We calculated the band gaps of 8 crystals that contain iodine with PBEsol, using GPAW, and collected the results in this table. Before these calculations, all structures had been relaxed with LDA. The mean atomic mass is taken from the formula rather than from the calculations.

```
crystal,structure,band gap (eV),mean atomic mass (u)
Cu2Ag2PI,P4mm,0.00,83.5
InCuPI,R3m,0.56,84.1
SnH5CI3N2,Amm2,0.27,45.4
CsICl2,R-3m,2.07,82.7
SnH5CI2BrN2,Pm,0.42,41.5
Sr2FeI6,Fm-3m,0.46,110.3
Sr2IBr3,P-6m2,3.19,90.3
Hg2AsI,R3m,0.00,150.8
```

Knowing the band gap of a crystal here doesn't tell you much about its mean atomic mass.